## Band gap and volume per atom of crystals of space group F-43m that contain oxygen

The values in the table are computed ones: the band gap and volume per atom of 9 crystals of space group F-43m that contain oxygen, from PBE runs in VASP. Unlike the other columns, the mean atomic mass needs no calculation. It follows from the formula.

```
crystal     band gap (eV)  mean atomic mass (u)  volume per atom (Å³)
LiLaHfTiO6           2.41                  46.8                12.713
KNaTaNbO6            1.84                  43.2                12.825
SrNdTaZnO6           0.00                  57.4                13.011
KSrHfBiO6            1.26                  61.0                14.551
FeNi4GeO8            0.00                  35.1                10.275
CdCo4CuO8            0.00                  38.5                10.202
KLaHfTiO6            2.35                  50.0                13.066
NaLaHfTiO6           2.39                  48.4                12.813
BaSrHfTaO6           0.00                  68.0                14.076
```

The volume per atom spans the range from 10.202 Å³ for CdCo4CuO8 to 14.551 Å³ for KSrHfBiO6. A higher mean atomic mass is usually found in the crystals with a larger volume per atom, although not in every case.

An example that breaks the trend is KNaTaNbO6, which has a larger volume per atom than LiLaHfTiO6 (12.825 Å³ and 12.713 Å³) but a mean atomic mass that is lower (43.2 u and 46.8 u). Along the series LiLaHfTiO6 12.713 Å³, NaLaHfTiO6 12.813 Å³, KLaHfTiO6 13.066 Å³, only one element changes, moving down a group of the periodic table, and the volume per atom rises at each step.